## Calculated density and volume per atom for crystals that contain iodine

For 13 crystals that contain iodine, I calculated density and volume per atom with PBE in the unnamed plane-wave code, and the table collects them. Mean atomic masses are taken from the formulas rather than calculated.

| crystal | density (g/cm³) | volume per atom (Å³) | mean atomic mass (u) |
|---|---|---|---|
| KI (wurtzite) | 2.17 | 63.43 | 83 |
| Ge3I (Amm2) | 4.92 | 29.09 | 86 |
| VI (rock salt) | 5.67 | 26.02 | 89 |
| Sr2I (P-3m1) | 3.65 | 45.82 | 101 |
| KI6 (P6/mmm) | 3.87 | 49.12 | 114 |
| AgI (wurtzite) | 5.35 | 36.41 | 117 |
| Cs2I (antifluorite) | 3.01 | 72.19 | 131 |
| GaPbI3 (cubic perovskite) | 4.31 | 50.67 | 132 |
| WI6 (Fm-3m) | 4.05 | 55.30 | 135 |
| BaHgI4 (P2/m) | 4.61 | 50.77 | 141 |
| Os2SbI5 (P6/mmm) | 7.08 | 33.31 | 142 |
| OsI3 (ReO3 type) | 5.58 | 42.44 | 143 |
| Ta3I2 (R-3c) | 11.25 | 23.52 | 159 |

Ta3I2 has the highest density here (11.25 g/cm³), and KI the lowest (2.17 g/cm³). In general, a larger volume per atom goes with a lower density in this table. BaHgI4 goes against this: its volume per atom is larger than that of Sr2I (50.77 Å³ against 45.82 Å³), yet its density is higher, 4.61 g/cm³ against 3.65 g/cm³. It may look odd that BaHgI4 is denser than Sr2I when its volume per atom is larger. The explanation is the heavier atoms of BaHgI4, 141 u on average against 101 u, and density is just that mass divided by the volume per atom.